Listed below are the minimum direct gaps of 12 crystals that contain oxygen, as calculated in SIESTA 5.4.2 with PBEsol. Prior to these calculations, the crystal structures were relaxed with r2SCAN. Unlike the other columns, the mean atomic mass is not calculated but is determined by the formula alone.

| crystal | mean atomic mass (u) | minimum direct gap (eV) |
|---|---|---|
| YCu3Au2O6 (C2/m) | 64 | 0.682 |
| LaZrNO2 (I2_12_12_1) | 55 | 2.351 |
| Ba2HgB2O6 (R-3m) | 54 | 1.836 |
| LaMgScO4 (Aem2) | 39 | 3.504 |
| Ga2O3 (Ia-3) | 37 | 2.569 |
| ScAlGa2O6 (P-6m2) | 31 | 2.571 |
| NbAlO4 (C2/m) | 31 | 3.736 |
| MgGeO3 (Cm) | 29 | 0.300 |
| Mg4SiSnO8 (P3m1) | 27 | 3.008 |
| ScAl2GaO6 (P-3m1) | 26 | 3.417 |
| MgSiO3 (Imm2) | 20 | 4.551 |
| CO2 (P4_12_12) | 15 | 6.533 |

In most cases, a higher mean atomic mass is accompanied by a smaller minimum direct gap. LaMgScO4 departs from this tendency: its mean atomic mass is higher than that of MgGeO3 (39 u against 29 u), yet its minimum direct gap is larger (3.504 eV against 0.300 eV). The largest minimum direct gap in the table belongs to CO2, at 6.533 eV, while the smallest is that of MgGeO3, at 0.300 eV.